The values below are calculated with vdW-DF-C09 in SIESTA and cover the gap between filled and empty levels and maximum atomic spin moment of 6 point defects in crystals that contain oxygen. The structures come from a prior relaxation with HSE06.

\begin{tabular}{lrrrr}
\hline
crystal & crystal structure & defect & gap between filled and empty levels (eV) & max. spin moment of an atom (μB) \\
\hline
Sc2Si2O7 & C2/m & Mn-doped, cell of 33 atoms & 0.71 & 3.6 \\
LiO & P6\_3/mmc & Co-doped, cell of 72 atoms & 0.59 & 1.8 \\
Y2O3 & Ia-3 & P-doped, cell of 40 atoms & 0.59 & 0.5 \\
Ba3V2O8 & R-3m & 3.12\% P & 0.46 & 0.6 \\
ZrO2 & P4\_2/nmc & Ir-doped, cell of 48 atoms & 0.29 & 0.6 \\
BaSc2Se4O12 & P-1 & Bi-doped, cell of 38 atoms & 0.18 & 0.3 \\
\hline
\end{tabular}

Crystals with a larger gap between filled and empty levels tend to have a larger maximum atomic spin moment as well, although the trend is not strict. The tendency does not hold for P-doped Y2O3 and Ba3V2O8 with 3.12% P. With a gap between filled and empty levels of 0.59 eV, P-doped Y2O3 exceeds Ba3V2O8 with 3.12% P (0.46 eV) in this respect, but its maximum atomic spin moment of 0.5 μB is smaller than that of Ba3V2O8 with 3.12% P, which is 0.6 μB.